For 10 point defects in crystals that contain aluminium, the change in volume per atom, distance to the site's neighbours and density of states near the Fermi level were calculated with r2SCAN using VASP 6.6.1, and the results are collected in the following table.

```
crystal     crystal structure                      defect  change in volume (%)  mean distance to neighbours (Å)  DOS within 0.4 eV of the Fermi level (states/eV per atom)
Al                     I4/mmm                    6.25% Ru                -2.887                           2.7565                                                       0.42
Zr2HfAlC4                Pmmm                    12.5% Nb                -1.290                           2.2470                                                       0.32
CaAl8Au4Si               P4mm  Pt-doped, cell of 28 atoms                -0.507                           2.4943                                                       0.28
Al2CuIr                P4/mmm                    12.5% Zn                -0.091                           2.6047                                                       0.25
Al4CuIr                  I422  Ga-doped, cell of 24 atoms                 0.133                           2.9603                                                       0.37
Cr2AlC               P6_3/mmc                     6.25% V                 0.494                           1.9797                                                       0.77
Al2PN                    R-3m  Ge-doped, cell of 28 atoms                 1.006                           2.5148                                                       0.18
TiTaAl4                  Amm2                    16.7% Zr                 1.208                           2.8711                                                       0.39
LiAlGe           half-Heusler  Sb-doped, cell of 48 atoms                 1.327                           2.7497                                                       0.09
MnAl2Ni3               P4/mmm  Pd-doped, cell of 24 atoms                 1.880                           2.5634                                                       0.48
```

At one end of the range lies Ga-doped Al4CuIr, with a distance to the site's neighbours of 2.9603 Å. At the other lies Cr2AlC with 6.25% V, with 1.9797 Å. Judging from these values, change in volume per atom and distance to the site's neighbours are not related in any evident manner.